Calculated values of change in volume per atom, distance to the site's neighbours and maximum gap near the Fermi level for a set of point defects in crystals that contain indium

Each row below is one of 11 point defects in crystals that contain indium, with its change in volume per atom, distance to the site's neighbours and maximum gap near the Fermi level as calculated by VASP using PBE.

```
crystal     crystal structure                                                             defect  change in volume (%)  mean distance to neighbours (Å)  max. gap near the Fermi level (eV)
ZnIn2GeO6                 R-3                                         Si-doped, cell of 40 atoms                -1.720                            1.835                               1.212
TaInO4                   Cmmm  Si-doped, +2% biaxial strain in the (100) plane, cell of 24 atoms                -2.953                            1.932                               2.106
ScInO3                    R-3                                                           12.5% Ti                -0.088                            2.037                               2.937
AlInO3                    R32                                                            16.7% N                 1.839                            2.085                               1.156
ScZnInO4                  R3m                                                             25% Li                -0.264                            2.108                               2.057
AlGa3In4N8                 Pm                                         Sn-doped, cell of 32 atoms                 2.584                            2.116                               0.299
ScAl2InO6                  R3                                          W-doped, cell of 40 atoms                 0.734                            2.120                               3.172
GaInCu2O4               P-3m1                                         Zn-doped, cell of 32 atoms                 0.926                            2.174                               0.468
ScInN2                   R-3m                   25% Ti, +1.6% biaxial strain in the (0001) plane                -1.703                            2.240                               0.907
InP               zinc blende                                         Cd-doped, cell of 32 atoms                -0.186                            2.577                               0.457
In5AsP4                 I-4m2                                                             10% Cd                -0.252                            2.587                               0.219
```

Of all entries, Si-doped TaInO4 has the smallest change in volume per atom and Sn-doped AlGa3In4N8 the largest, at -2.953 % and 2.584 % respectively. For these crystals, change in volume per atom and maximum gap near the Fermi level vary largely independently of each other. Averaged over the 3 crystals that contain aluminium, the change in volume per atom is 1.719 %. For the remaining crystals it is -0.780 %.